**Calculated Fermi velocity and mean nearest-neighbour distance across crystals of three elements**

Here we have 11 crystals of three elements. Their Fermi velocity and mean nearest-neighbour distance were computed with PBE, using SIESTA 5.4.2. The formula alone gives the mean atomic mass, so that column does not depend on the calculations.

| crystal | mean atomic mass (u) | mean Fermi velocity (×10⁵ m/s) | mean nearest-neighbour distance (Å) |
|---|---|---|---|
| AlCoNi (P3m1) | 48.20 | 2.245 | 2.495 |
| Li2CdGe (Heusler) | 49.73 | 8.812 | 2.781 |
| Al2NiRu (P4/mmm) | 53.43 | 5.204 | 2.562 |
| Ni2SiGe (Pmm2) | 54.53 | 5.704 | 2.381 |
| CuAuO2 (R-3m) | 73.13 | 3.147 | 1.917 |
| LiPd2As (Heusler) | 73.68 | 5.374 | 2.673 |
| Al2CoIr (Heusler) | 76.28 | 3.375 | 2.557 |
| TaCo2Ag (P4/mmm) | 101.67 | 3.902 | 2.628 |
| NbIrRu2 (P4/mmm) | 121.82 | 4.626 | 2.762 |
| TaW2Mo (Pmmm) | 161.15 | 7.427 | 2.772 |
| LuInAu2 (Heusler) | 170.93 | 9.018 | 3.001 |

The mean nearest-neighbour distance runs from 1.917 Å for CuAuO2 up to 3.001 Å for LuInAu2. As a rule, crystals with a larger mean nearest-neighbour distance here also have a higher Fermi velocity, though not every pair follows it. The tendency does not hold for TaCo2Ag compared with Ni2SiGe. Although the mean nearest-neighbour distance of TaCo2Ag is larger, at 2.628 Å against 2.381 Å, its Fermi velocity of 3.902 ×10⁵ m/s is lower than the 5.704 ×10⁵ m/s of Ni2SiGe. Although Li2CdGe and NbIrRu2 share nearly the same mean nearest-neighbour distance, 2.781 Å and 2.762 Å, their Fermi velocities of 8.812 ×10⁵ m/s and 4.626 ×10⁵ m/s are clearly different.